Effective electron mass and minimum direct gap of crystals of space group Pnnm

What follows is a table of effective electron mass and minimum direct gap for 8 crystals of space group Pnnm, computed with PBE in SIESTA. Keep in mind that the mean atomic mass is simply worked out from the formula.

```
crystal	electron mass (mₑ)	mean atomic mass (u)	minimum direct gap (eV)
OsSb2	0.726	144.6	0.727
La4Te3N2	0.649	107.4	0.641
OsP2	0.841	84.1	1.074
La4S3N2	0.918	75.5	1.684
CaBr2	0.879	66.6	4.583
RuP2	0.714	54.3	0.929
FeP2	1.250	39.3	0.617
CaCl2	1.017	37.0	5.447
```

By and large, the effective electron mass is smaller for crystals whose mean atomic mass is higher. OsP2 goes against this: its mean atomic mass is higher than that of RuP2 (84.1 u against 54.3 u), yet its effective electron mass is larger, 0.841 mₑ against 0.714 mₑ. Of all entries, FeP2 shows the largest effective electron mass, 1.250 mₑ, and La4Te3N2 the smallest, 0.649 mₑ.